This table holds calculated maximum zone-centre phonon frequency without LO shift, minimum optical phonon frequency and density for 13 crystals of space group P6_3/mmc. The method is PBEsol, the program Quantum ESPRESSO.

<table>
<tr><th>crystal</th><th>max. phonon at Γ, no LO shift (cm⁻¹)</th><th>min. optical phonon at Γ (cm⁻¹)</th><th>density (g/cm³)</th></tr>
<tr><td>K3P</td><td>174</td><td>61.45</td><td>1.825</td></tr>
<tr><td>NaS</td><td>441</td><td>64.09</td><td>2.102</td></tr>
<tr><td>LiBC</td><td>1182</td><td>178.16</td><td>2.191</td></tr>
<tr><td>K2S</td><td>211</td><td>39.34</td><td>2.229</td></tr>
<tr><td>Rb2S</td><td>172</td><td>25.16</td><td>3.553</td></tr>
<tr><td>NaBeSb</td><td>532</td><td>48.29</td><td>3.762</td></tr>
<tr><td>SrClF</td><td>309</td><td>71.60</td><td>3.898</td></tr>
<tr><td>ZrBeSi</td><td>680</td><td>188.32</td><td>4.993</td></tr>
<tr><td>CsHgSb</td><td>134</td><td>26.25</td><td>6.442</td></tr>
<tr><td>NaHgSb</td><td>151</td><td>-58.53</td><td>6.706</td></tr>
<tr><td>LiTaTe2</td><td>341</td><td>31.87</td><td>8.349</td></tr>
<tr><td>WMoN2</td><td>590</td><td>81.10</td><td>12.920</td></tr>
<tr><td>Cu3Ir</td><td>262</td><td>60.58</td><td>13.153</td></tr>
</table>

Across this table, density and minimum optical phonon frequency are not clearly related. The mean density is 2.628 g/cm³ among the 3 crystals that contain sulfur and 6.424 g/cm³ among the rest. Cu3Ir has the highest density, 13.153 g/cm³, and K3P the lowest, 1.825 g/cm³. The table lists imaginary phonon frequencies as negative numbers, and any such value shows that the structure is unstable in this form.